**Crystals of space group R3m that contain nitrogen: lattice parameter a, formation energy and density of states near the Fermi level**

The lattice parameter a, formation energy and density of states near the Fermi level given here for 10 crystals of space group R3m that contain nitrogen are computed values. They come from rev-vdW-DF2 calculations carried out with VASP.

\begin{tabular}{lrrr}
\hline
crystal & a (Å) & formation energy (eV/atom) & DOS within 0.2 eV of the Fermi level (states/eV per atom) \\
\hline
TiVCN & 2.964 & -1.17 & 0.43 \\
TiNbCN & 3.085 & -1.17 & 0.35 \\
Ga3In2As2N3 & 3.139 & -0.15 & 0.19 \\
Ga3Sb2As2N3 & 3.185 & -0.15 & 0.20 \\
GaB3As2N2 & 3.196 & -0.13 & 0.03 \\
GaInSbN & 3.210 & -0.11 & 0.22 \\
RuPbN2 & 3.268 & 0.53 & 0.64 \\
CaRuN2 & 3.347 & -0.15 & 0.41 \\
GaB3Sb2N2 & 3.426 & 0.29 & 0.13 \\
BaRuN2 & 3.444 & 0.21 & 0.57 \\
\hline
\end{tabular}

Of all crystals listed, BaRuN2 has the largest lattice parameter a (3.444 Å). TiVCN has the smallest lattice parameter a (2.964 Å). Crystals with a higher formation energy tend to have a larger lattice parameter a. The trend is not strict. Compare GaB3As2N2 with CaRuN2. The formation energy is −0.13 eV/atom for GaB3As2N2 and −0.15 eV/atom for CaRuN2. The lattice parameter a, however, is 3.196 Å for GaB3As2N2 and 3.347 Å for CaRuN2, so that of GaB3As2N2 is smaller. The 3 crystals that contain ruthenium have a mean lattice parameter a of 3.353 Å. For the others, the mean is 3.172 Å.